The table below lists the gap between filled and empty levels and maximum shift of a host atom of 11 oxygen vacancies. I calculate all values with PBEsol in VASP.

```
crystal,crystal structure,defect,gap between filled and empty levels (eV),max. shift of a host atom (Å)
K3Ta2NbB2O12,Amm2,"O vacancy (site 4 of 7), cell of 39 atoms",0.0,0.199
SrTiO3,cubic perovskite,"O vacancy, cell of 39 atoms",0.0,0.107
Ta2CoO6,P4_2/mnm,"O vacancy (site 1 of 2), cell of 35 atoms",0.0,0.368
V2NiTe2O10,P-1,"O vacancy (next to 1 Ni and 2 Te), cell of 29 atoms",0.1,0.313
ZrTiPb2O6,Amm2,"O vacancy (next to 2 Zr), cell of 29 atoms",0.5,0.154
Ca6HfO8,Fm-3m,"O vacancy (6-fold site), cell of 29 atoms",0.9,0.043
LaLuO3,P-3m1,"O vacancy (12-fold site), cell of 29 atoms",0.9,0.069
BiSbO4,Cmmm,"O vacancy (3-fold site), cell of 23 atoms",1.0,0.167
K2MoO4,spinel,"O vacancy, cell of 27 atoms",1.5,0.296
Al2SiO5,Pnnm,"O vacancy (site 1 of 4), cell of 31 atoms",4.1,0.246
Mg2P2O7,C2/m,"O vacancy (site 2 of 3), cell of 32 atoms",5.1,0.430
```

I see no clear relation between the gap between filled and empty levels and the maximum shift of a host atom in this table. The maximum shift of a host atom is largest for the O vacancy in Mg2P2O7, at 0.430 Å, and smallest for the O vacancy in Ca6HfO8, at 0.043 Å.